Defect formation energy and maximum shift of a host atom of point defects in crystals that contain bismuth

Given below: defect formation energy and maximum shift of a host atom of 14 point defects in crystals that contain bismuth. All values were calculated with MACE-MPA-0, using MACE 0.3.16.

| crystal | crystal structure | defect | defect formation energy (eV) | max. shift of a host atom (Å) |
|---|---|---|---|---|
| CuBiTeO | P4/nmm | Bi-on-Te antisite, cell of 32 atoms | 1.22 | 0.043 |
| Li2Mg2BiAs | Pmm2 | Mg vacancy (11-fold site), cell of 35 atoms | 1.08 | 0.122 |
| InNi3Bi | P-6m2 | In vacancy, cell of 29 atoms | 2.50 | 0.211 |
| BiSbO4 | Cmmm | O vacancy (3-fold site), cell of 23 atoms | 2.01 | 0.185 |
| BiSb3Te2Se4 | – | Sb vacancy (site 1 of 3), sheet, cell of 19 atoms | 1.35 | 0.233 |
| Bi2Se | P-3m1 | Se vacancy (6-fold site), cell of 35 atoms | 1.20 | 0.176 |
| Mg2BiSb3O12 | Cmm2 | O vacancy (site 2 of 6), cell of 35 atoms | 2.85 | 0.280 |
| La2BiSb | R-3m | La vacancy, cell of 27 atoms | 4.72 | 0.098 |
| Ga2InBi2Sb | P3m1 | Sb vacancy, cell of 23 atoms | 1.37 | 1.375 |
| InBiSbAs | R3m | As-on-In antisite, cell of 28 atoms | -0.17 | 0.221 |
| AlInBiAs | Pm | In-on-Al antisite (site 1 of 2), cell of 32 atoms | 0.05 | 0.162 |
| GeBi2Te4 | – | Bi-on-Ge antisite, sheet, cell of 28 atoms | -0.45 | 0.187 |
| Ag2BiO3 | Pc | Bi vacancy (site 2 of 2), cell of 23 atoms | 4.68 | 1.197 |
| LaBiTeO2 | I4mm | Bi-on-La antisite, cell of 25 atoms | 5.26 | 0.050 |

Defect formation energy and maximum shift of a host atom appear unrelated in these data. Defects: neutral. Reference for exchanged atoms: the pure elements.